This report covers 19 crystals that contain hafnium. Their volume per atom and density were obtained from PBE calculations carried out with CP2K.

```
crystal     structure  volume per atom (Å³)  density (g/cm³)
HfO2            Fd-3m                  29.9            3.903
HfSnS4             Pc                  20.9            5.642
ZrHfRe2Si2      P-62m                  16.0           12.072
HfFeGe          P-62m                  15.3           11.124
Hf4Co7Ge6       Im-3m                  14.2           10.732
HfNiSi2        Pmn2_1                  14.2            8.582
SrHfO3            R3m                  14.0            7.439
BaSrHfRuO6      F-43m                  13.6            7.314
Hf3Sn3N8         R-3m                  13.6            8.755
Hf4GaN3      P6_3/mmc                  13.5           12.686
Zr2Hf4CN5          Cm                  12.0           11.310
Hf2CN              C2                  11.9           13.310
HfTiO4         P2_1/c                  11.6            6.931
Zr2HfTiO8          P1                  11.5            6.445
HfSi4C5         I-4m2                  11.5            5.063
Hf3SiO8          Immm                  11.4            8.411
HfNbO4          P-4m2                  10.9            8.503
HfGeO4             Pc                  10.7            8.148
HfTi2CN2        P-3m1                  10.6            8.207
```

The volume per atom does not follow the density in any clear way across these crystals. A useful rule: divide the mean atomic mass by the volume per atom to get the density. With u and Å³ as units, multiply by 1.6605 to obtain g/cm³.

Among these crystals, HfO2 has the lowest density, 3.903 g/cm³, while Hf2CN has the highest density, 13.310 g/cm³. For the 5 crystals that contain nitrogen, the density averages 10.854 g/cm³, compared with 7.879 g/cm³ for all the others.

As a rule, PBE overestimates volumes slightly, and the densities are therefore slightly underestimated.